Exercise: maximum shift of a host atom, defect formation energy and outward shift of the neighbours for a set of titanium vacancies

The table below listed the maximum shift of a host atom, defect formation energy and outward shift of the neighbours of 11 titanium vacancies, all calculated with PET-OMAD-S in UPET 0.3.1.

```
crystal	crystal structure	defect	max. shift of a host atom (Å)	defect formation energy (eV)	mean outward shift of neighbours (Å)
Ti4NiPt3Si8	Pm	Ti vacancy (next to 2 Pt and 6 Si), cell of 31 atoms	0.57	2.07	-0.19
TiTaSi4	Amm2	Ti vacancy, cell of 29 atoms	0.18	2.55	-0.09
ZrTiSi2	Pmn2_1	Ti vacancy, cell of 31 atoms	0.12	3.18	-0.07
Ti3TaSi4	Pmmm	Ti vacancy (site 1 of 3), cell of 31 atoms	0.12	2.08	-0.06
HfTi3Si8	C222	Ti vacancy (site 2 of 2), cell of 35 atoms	0.13	4.03	-0.04
TiSiGe	C2/c	Ti vacancy, cell of 35 atoms	0.17	3.54	-0.04
Ti5Ru4W	P4/mmm	Ti vacancy (site 1 of 3), cell of 39 atoms	0.13	3.83	0.00
Ti2AlN	Cmcm	Ti vacancy, −0.5% biaxial strain in the (10-10) plane, cell of 31 atoms	0.07	3.56	0.05
LiTi2S4	spinel	Ti vacancy, cell of 27 atoms	0.18	4.39	0.06
HfTi3C2N2	Pmmm	Ti vacancy (next to 2 C and 4 N), cell of 31 atoms	0.13	5.36	0.10
ZrTi2Pb3O9	Cm	Ti vacancy (6-fold site), cell of 29 atoms	1.17	12.21	0.22
```

On the whole, the defect formation energy was higher where the outward shift of the neighbours was larger. For the Ti vacancy in Ti2AlN compared with the Ti vacancy in HfTi3Si8, the tendency was reversed. The outward shift of the neighbours was 0.05 Å against -0.04 Å, while the defect formation energy was 3.56 eV against 4.03 eV, so the Ti vacancy in Ti2AlN had the larger outward shift of the neighbours and still the lower defect formation energy. Averaged over the 6 crystals that contain silicon, the defect formation energy was 2.91 eV. The remaining crystals averaged 5.87 eV.